# Calculated formation energy and lattice parameter a of crystals of space group P-4m2 that contain phosphorus

Using SIESTA at the WC level, we obtained the formation energy and lattice parameter a of 11 crystals of space group P-4m2 that contain phosphorus, as listed below.

```
crystal     formation energy (eV/atom)  a (Å)
Li2FeCoP2                       -0.708  3.643
Li2MnCoP2                       -0.685  3.673
Li2CrCoP2                       -0.639  3.682
Li2HfCoP2                       -0.722  3.818
In2PN                           -0.024  3.877
Ga3CuP2Se2                      -0.394  3.906
Ga3CuP2Te2                      -0.237  4.045
In2AsP                          -0.204  4.257
AlInSbP                         -0.182  4.263
In2SbP                          -0.092  4.405
In4Sb3P                         -0.068  4.513
```

- In4Sb3P shows the largest lattice parameter a in the set, 4.513 Å, and Li2FeCoP2 the smallest, 3.643 Å.
- With few exceptions, the formation energy is higher where the lattice parameter a is larger.
- Exceptions do occur. In2AsP has a larger lattice parameter a than In2PN (4.257 Å against 3.877 Å), yet its formation energy is lower (-0.204 eV/atom against -0.024 eV/atom).
- Similar lattice parameters a do not guarantee similar formation energies: In2PN and Ga3CuP2Se2 have lattice parameters a of 3.877 Å and 3.906 Å but formation energies of -0.024 eV/atom and -0.394 eV/atom.
- Separating the 3 crystals that contain antimony from the rest gives mean lattice parameters a of 4.394 Å and 3.863 Å, respectively.